## On the distance to the site's neighbours and substitution energy of point defects in crystals that contain tellurium

We calculated the distance to the site's neighbours and substitution energy of 6 point defects in crystals that contain tellurium with optPBE-vdW in VASP. The table reports the results.

```
crystal,crystal structure,defect,mean distance to neighbours (Å),substitution energy (eV)
CuAgHgGeTe4,I-4,"Ga-doped, cell of 32 atoms",2.68,-0.628
Sn2Sb2Te4S,P-3m1,"Br-doped, cell of 36 atoms",3.27,-0.474
Ga3CuAs2Te2,P-4m2,"Bi-doped, cell of 32 atoms",2.72,0.893
WMo2Te4Se2,P-6m2,"V-doped, cell of 36 atoms",2.56,-0.590
In3Te4,R-3m,"Al-doped, cell of 28 atoms",2.92,-0.081
Hf5Te4,I4/m,"P-doped, cell of 27 atoms",2.71,-0.571
```

Among these crystals, Bi-doped Ga3CuAs2Te2 reaches the highest substitution energy. The crystal with the lowest substitution energy is Ga-doped CuAgHgGeTe4. As a rule, a higher substitution energy goes with a larger distance to the site's neighbours, though the rule need not hold for every pair. Bi-doped Ga3CuAs2Te2 and Br-doped Sn2Sb2Te4S form an exception. The substitution energy of Bi-doped Ga3CuAs2Te2 (0.893 eV) is higher than that of Br-doped Sn2Sb2Te4S (−0.474 eV). Even so, the distance to the site's neighbours of Bi-doped Ga3CuAs2Te2 (2.72 Å) is smaller than that of Br-doped Sn2Sb2Te4S (3.27 Å). Only neutral defects are treated. The pure elements serve as the source and sink for the atoms exchanged.